We report the ionisation energy, band gap and mean nearest-neighbour distance of 7 films that contain scandium. The values were obtained from PBEsol calculations in VASP 6.6.1.

```
crystal          crystal structure    film  ionisation energy (eV)  band gap (eV)  mean nearest-neighbour distance (Å)
ScTaO4(001)                   P2/c  10.2 Å                     6.7            3.3                                1.929
ScInO3(11-20)             P6_3/mmc   3.4 Å                     5.9            2.5                                2.003
ScZnInO4(11-20)                R3m   5.1 Å                     5.4            1.7                                1.963
Sc3Ga2N5(001)                 C2/m  19.7 Å                     5.3            1.0                                2.066
Sc2GaN3(110)                I4/mmm   8.8 Å                     3.9            1.0                                2.127
YScAl2N4(11-20)               R-3m   4.7 Å                     3.5            0.4                                2.030
Y2Sc3N5(100)                  C2/m  14.2 Å                     3.1            0.3                                2.185
```

In most cases, the crystals with the larger mean nearest-neighbour distance have the lower ionisation energy. ScInO3(11-20) and ScZnInO4(11-20) run against this tendency. ScInO3(11-20) has the larger mean nearest-neighbour distance of the two (2.003 Å against 1.963 Å), yet its ionisation energy is higher (5.9 eV against 5.4 eV). Across the table, the mean nearest-neighbour distance spans from 1.929 Å for ScTaO4(001) up to 2.185 Å for Y2Sc3N5(100).